The table below lists the distance to the site's neighbours, substitution energy and change in volume per atom of 20 cadmium-doped crystals, all calculated with PBE in GPAW.

| crystal | crystal structure | defect | mean distance to neighbours (Å) | substitution energy (eV) | change in volume (%) |
|---|---|---|---|---|---|
| ZnSnAsP | Pmm2 | Cd-doped, cell of 32 atoms | 2.592 | 0.390 | 1.4 |
| In2CuAgTe4 | I-4 | Cd-doped, cell of 32 atoms | 2.836 | 0.152 | -0.7 |
| Ga2CuAgSe4 | I-4 | Cd-doped, cell of 32 atoms | 2.681 | 0.086 | 1.7 |
| ZnAl4Cu | I422 | Cd-doped, cell of 24 atoms | 2.775 | 1.395 | 4.1 |
| GaNi | CsCl type | Cd-doped, cell of 32 atoms | 2.652 | 0.741 | 1.4 |
| Zn2AlCuSe4 | I-42m | Cd-doped, cell of 32 atoms | 2.626 | 1.380 | 1.5 |
| MgZnGe2O6 | R3 | Cd-doped, cell of 40 atoms | 2.270 | 3.891 | 2.3 |
| Zn2Hg2SeS3 | P3m1 | Cd-doped, cell of 48 atoms | 2.614 | 0.046 | 1.0 |
| NaF | rock salt | Cd-doped, cell of 32 atoms | 2.491 | 3.746 | 3.6 |
| GaTe | NiAs type | Cd-doped, cell of 36 atoms | 3.022 | -0.015 | 0.2 |
| ZnGeAs2 | I-42d | Cd-doped, cell of 32 atoms | 2.613 | 0.388 | 1.4 |
| Ti2GaAs3 | P-6m2 | Cd-doped, cell of 24 atoms | 2.914 | -0.184 | -1.4 |
| ZnS | P6_3mc | Cd-doped, cell of 32 atoms | 2.505 | 0.495 | 1.6 |
| LiZnSb | Pmmn | Cd-doped, +0.5% biaxial strain in the (100) plane, cell of 24 atoms | 3.164 | 1.517 | 2.0 |
| Ta2Ga3 | P4/m | Cd-doped, cell of 30 atoms | 2.920 | 0.566 | 0.8 |
| NaTiCu3Se4 | P-43m | Cd-doped, cell of 36 atoms | 2.705 | 2.296 | 0.0 |
| GaF3 | R-3c | Cd-doped, cell of 32 atoms | 2.145 | 4.719 | 3.0 |
| MgCuP | Pnma | Cd-doped, cell of 24 atoms | 2.614 | 1.698 | 4.2 |
| AlGa4As5 | R3m | Cd-doped, cell of 40 atoms | 2.604 | 1.104 | 0.9 |
| Ga2InAu2 | P6_3/mmc | Cd-doped, cell of 30 atoms | 2.896 | 0.166 | -0.1 |

Cd-doped MgCuP stands out with the largest change in volume per atom in the table (4.2 %), while the smallest change in volume per atom belongs to Cd-doped Ti2GaAs3 (-1.4 %). As a rule, though not without exceptions, the crystals whose change in volume per atom is larger also have a higher substitution energy. Cd-doped Ga2CuAgSe4 and Cd-doped NaTiCu3Se4 are an example that does not fit. Although the change in volume per atom of Cd-doped Ga2CuAgSe4 is larger (1.7 %, versus 0.0 % for Cd-doped NaTiCu3Se4), its substitution energy is lower (0.086 eV, versus 2.296 eV). Two conventions apply to the defects: they are neutral, and their energies are for atoms exchanged with the pure elements.